For 16 crystals that contain oxygen, the table gives the bulk modulus, Debye temperature and longitudinal speed of sound. The values come from calculations with MACE-MPA-0, carried out in MACE. No calculation enters the mean atomic mass. It is derived from the formula of each crystal.

| crystal | structure | bulk modulus (GPa) | elastic Debye temperature (K) | longitudinal speed of sound (km/s) | mean atomic mass (u) |
|---|---|---|---|---|---|
| Be2Al3GaO8 | Pm | 152.17 | 665 | 8.553 | 21.2 |
| BaSrAu4O8 | I-4 | 82.57 | 269 | 3.840 | 81.5 |
| Al2Ag2SO3 | C2 | 74.33 | 309 | 4.717 | 43.7 |
| TiSiSnO6 | P1 | 22.54 | 273 | 3.610 | 32.3 |
| LaYTa2O8 | C2 | 138.11 | 403 | 5.434 | 59.8 |
| BaSc2ZrO6 | Pmc2_1 | 148.87 | 498 | 6.713 | 41.4 |
| La5YO9 | R3 | 110.41 | 288 | 4.854 | 61.8 |
| Mg2Zn3O5 | Imm2 | 122.91 | 462 | 6.494 | 32.5 |
| Li2TaSbO6 | R3 | 123.18 | 569 | 6.252 | 41.3 |
| Zn5CdO6 | P3m1 | 117.94 | 347 | 5.363 | 44.6 |
| YSc2BiO6 | P-3m1 | 135.31 | 433 | 6.119 | 48.4 |
| In2Si3O9 | P6_3/mcm | 132.46 | 463 | 6.727 | 32.7 |
| SrCdO2 | P4/mmm | 98.42 | 402 | 5.312 | 58.0 |
| BaSrHfGeO6 | F-43m | 159.41 | 517 | 6.329 | 57.2 |
| LiAg7O4 | R-3m | 58.74 | 111 | 3.200 | 68.8 |
| ZnCd3O4 | Pm-3m | 131.11 | 358 | 5.078 | 58.3 |

The bulk modulus ranges from 22.54 GPa for TiSiSnO6 to 159.41 GPa for BaSrHfGeO6. On the whole, the crystals with the higher Debye temperature are also those with the higher bulk modulus. The tendency does not hold for Li2TaSbO6 and LaYTa2O8. Although the Debye temperature is higher for Li2TaSbO6, at 569 K compared with 403 K, its bulk modulus of 123.18 GPa is lower than the 138.11 GPa of LaYTa2O8. BaSrAu4O8 and TiSiSnO6 match closely in Debye temperature, at 269 K and 273 K respectively. Their bulk moduli, 82.57 GPa and 22.54 GPa, do not.

The calculations leave open whether each of these crystals can be made. Some exist only as proposals on paper.